**Computed values of formation energy, minimum optical phonon frequency, volume per atom and maximum zone-centre phonon frequency without LO shift for crystals of four elements**

The table lists the formation energy, minimum optical phonon frequency, volume per atom and maximum zone-centre phonon frequency without LO shift of 6 crystals of four elements, as calculated with MACE-MPA-0 in MACE.

| crystal | formation energy (eV/atom) | min. optical phonon at Γ (cm⁻¹) | volume per atom (Å³) | max. phonon at Γ, no LO shift (cm⁻¹) |
|---|---|---|---|---|
| Ba3SrCl4O2 (Cm) | −2.704 | −51.3 | 29.596 | 420 |
| Zr3Ta3Mo2Si4 (Amm2) | −0.566 | 71.7 | 16.693 | 322 |
| Ba2ZrTiO6 (P4mm) | −3.285 | 80.2 | 14.306 | 718 |
| Ca2HfTiO6 (P4/mmm) | −3.301 | −184.1 | 12.856 | 824 |
| Zr2TaNbN4 (P-6m2) | −1.411 | 98.4 | 11.386 | 623 |
| Zr2TiVN4 (P4mm) | −1.517 | 104.7 | 10.967 | 604 |

Crystals with a larger volume per atom tend to have a lower minimum optical phonon frequency. This tendency is not followed by Zr3Ta3Mo2Si4 and Ca2HfTiO6. Although Zr3Ta3Mo2Si4 has the larger volume per atom (16.693 Å³ against 12.856 Å³), its minimum optical phonon frequency is higher (71.7 cm⁻¹ against −184.1 cm⁻¹).

Of all entries, the volume per atom is largest for Ba3SrCl4O2 (29.596 Å³) and smallest for Zr2TiVN4 (10.967 Å³). When the 3 crystals that contain titanium are taken separately, their mean volume per atom is 12.710 Å³, against 19.225 Å³ for all others. Negative numbers in the phonon frequency table are to be understood as imaginary frequencies, which mark the structure as unstable in this form.